Point defects in crystals that contain oxygen: maximum atomic spin moment and outward shift of the neighbours

The data set covers 16 point defects in crystals that contain oxygen. Their maximum atomic spin moment and outward shift of the neighbours are computed values, from PBEsol calculations run in the unnamed code.

| crystal | crystal structure | defect | max. spin moment of an atom (μB) | mean outward shift of neighbours (Å) |
|---|---|---|---|---|
| Mg3MnZn2O6 | P3m1 | O vacancy (site 4 of 6), cell of 35 atoms | 3.8 | -0.222 |
| K6MnO4 | P6_3mc | O vacancy (8-fold site), cell of 43 atoms | 3.6 | 0.194 |
| FeAl2O4 | spinel | Al vacancy, cell of 27 atoms | 3.4 | 0.202 |
| BiFeO3 | R3c | Fe vacancy, cell of 39 atoms | 3.4 | 0.168 |
| Ba2CoO4 | Pnma | Ba vacancy (9-fold site), cell of 27 atoms | 2.7 | 0.105 |
| Ti2CoNiO6 | R3 | Ti vacancy (site 2 of 2), cell of 39 atoms | 2.6 | 0.166 |
| NbVO4 | I4_1md | Nb-on-V antisite, cell of 36 atoms | 1.4 | 0.017 |
| LiNiP2O7 | C2 | P vacancy, cell of 32 atoms | 1.1 | -0.164 |
| TiVO4 | Pc | V-on-Ti antisite, cell of 36 atoms | 0.8 | -0.030 |
| Ga4CdO7 | C2/c | Ga vacancy (site 2 of 2), cell of 23 atoms | 0.7 | 0.164 |
| CsNbWO6 | Imma | W vacancy, cell of 35 atoms | 0.6 | 0.433 |
| GeSn3O8 | C2/m | Sn vacancy (site 2 of 2), cell of 35 atoms | 0.5 | 0.089 |
| LuGaO3 | Cm | Ga vacancy (4-fold site), cell of 29 atoms | 0.5 | 0.328 |
| InGaZnO4 | R3m | Ga vacancy, cell of 27 atoms | 0.4 | 0.169 |
| Ti3VO8 | Cmmm | Ti vacancy (site 1 of 2), cell of 23 atoms | 0.2 | 0.143 |
| K3NbO8 | I-42m | K vacancy (12-fold site), cell of 23 atoms | 0.1 | 0.057 |

Within this table, outward shift of the neighbours and maximum atomic spin moment show no clear relationship. Across the set, outward shift of the neighbours ranges from -0.222 Å for the O vacancy in Mg3MnZn2O6 to 0.433 Å for the W vacancy in CsNbWO6. The Ti vacancy in Ti2CoNiO6 (0.166 Å) and the Ga vacancy in InGaZnO4 (0.169 Å) are almost matched in outward shift of the neighbours, yet their maximum atomic spin moment differs noticeably, at 2.6 μB and 0.4 μB respectively.